# Computed band gap, electron affinity and ionisation energy for a set of films with (100) faces

The following table contains calculated band gap, electron affinity and ionisation energy for 10 films with (100) faces. All calculations used HSE06 and were run in VASP 6.6.1. The atomic positions and cell parameters used were those obtained from a previous PBEsol relaxation.

| crystal | crystal structure | film | band gap (eV) | electron affinity (eV) | ionisation energy (eV) |
|---|---|---|---|---|---|
| SiGeO4(100) | Cmmm | 12.1 Å | 4.7 | 4.62 | 9.3 |
| ZrGeO4(100) | I-4m2 | 5.7 Å | 4.3 | 3.19 | 7.5 |
| Hf2Ti2SO7(100) | – | 8 Å, S at the surface | 4.3 | 3.91 | 8.2 |
| LiGaO2(100) | Pna2_1 | 8.1 Å | 3.6 | 3.24 | 6.8 |
| Cu2AgCl3(100) | I-4m2 | 5.7 Å | 2.7 | 3.51 | 6.2 |
| AgIO4(100) | I-42m | 5.2 Å | 2.4 | 5.56 | 8.0 |
| Si3Ge2Sn(100) | Imm2 | 8.0 Å, H-capped | 1.6 | 3.24 | 4.8 |
| YAgTe2(100) | P-42_1m | 13.8 Å | 1.5 | 4.26 | 5.8 |
| Sc2GeTe3Se(100) | Imm2 | 8.6 Å | 1.0 | 3.84 | 4.8 |
| Ga3SbAs2(100) | I-4m2 | 6.2 Å | 0.3 | 4.63 | 5.0 |

SiGeO4(100) shows the largest band gap of all entries, 4.7 eV. At the other end of the range lies Ga3SbAs2(100), with 0.3 eV. As a rule, though not in every case, the ionisation energy is higher for crystals whose band gap is larger.

LiGaO2(100) and AgIO4(100) provide a counterexample. The band gap of LiGaO2(100) is larger (3.6 eV against 2.4 eV), but the ionisation energy of LiGaO2(100) is lower (6.8 eV against 8.0 eV). The 5 crystals that contain oxygen have a mean band gap of 3.9 eV, compared with 1.4 eV for the remainder.